## Computed volumes per atom across crystals that contain silicon

What follows is a table of volumes per atom for 9 crystals that contain silicon, computed with r2SCAN in VASP 6.6.1. Keep in mind that the mean atomic mass is simply worked out from the formula. As with any calculation of this kind, it is not clear from these results whether all of these crystals can be made. Some have never been made.

| crystal | volume per atom (Å³) | mean atomic mass (u) |
|---|---|---|
| Si7Ge (Pm) | 20.4 | 33.65 |
| PdPtSiGe (Pmn2_1) | 15.6 | 100.55 |
| NbPt2Si3 (Pmc2_1) | 15.3 | 94.55 |
| TiVSiGe (Pmmn) | 14.4 | 49.88 |
| WSiGe (Cmcm) | 14.2 | 94.85 |
| Si5GeSnC5 (Pm) | 12.7 | 32.65 |
| Nb5SiC6 (P31m) | 12.7 | 47.06 |
| WSiC2 (P3m1) | 11.7 | 58.99 |
| Ti2W2SiC3 (P-3m1) | 11.5 | 65.94 |

For Ti2W2SiC3 the volume per atom is 11.5 Å³, the smallest in the set, whereas Si7Ge reaches 20.4 Å³, the largest. For these crystals, knowing the volume per atom tells you little about the mean atomic mass.